Crystals of two elements, calculated density of states near the Fermi level and Fermi velocity

The table lists 8 crystals of two elements with their density of states near the Fermi level and Fermi velocity, calculated with LDA in ABINIT. The crystal structures had been relaxed beforehand with PBEsol. Unlike the other columns, the mean atomic mass is fixed by the formula.

```
crystal  structure  mean atomic mass (u)  DOS within 0.2 eV of the Fermi level (states/eV per atom)  mean Fermi velocity (×10⁵ m/s)
Al3Ni         R-3m                    35                                                      0.311                             6.8
GeC      rock salt                    42                                                      0.423                             6.9
NbN      rock salt                    53                                                      0.481                             8.4
ReW3          Immm                   184                                                      0.654                             6.3
NbP      rock salt                    62                                                      0.725                             6.8
VNi2          Immm                    56                                                      0.854                             3.5
ZrRh     CsCl type                    97                                                      0.927                             5.6
PtRh          R-3m                   149                                                      1.661                             4.3
```

Fermi velocity: maximum for NbN (8.4 ×10⁵ m/s), minimum for VNi2 (3.5 ×10⁵ m/s). As a rule, the density of states near the Fermi level falls as the Fermi velocity rises in this table. An exception is NbN: its Fermi velocity is higher than that of Al3Ni (8.4 ×10⁵ m/s against 6.8 ×10⁵ m/s), yet its density of states near the Fermi level is higher (0.481 states/eV per atom against 0.311 states/eV per atom).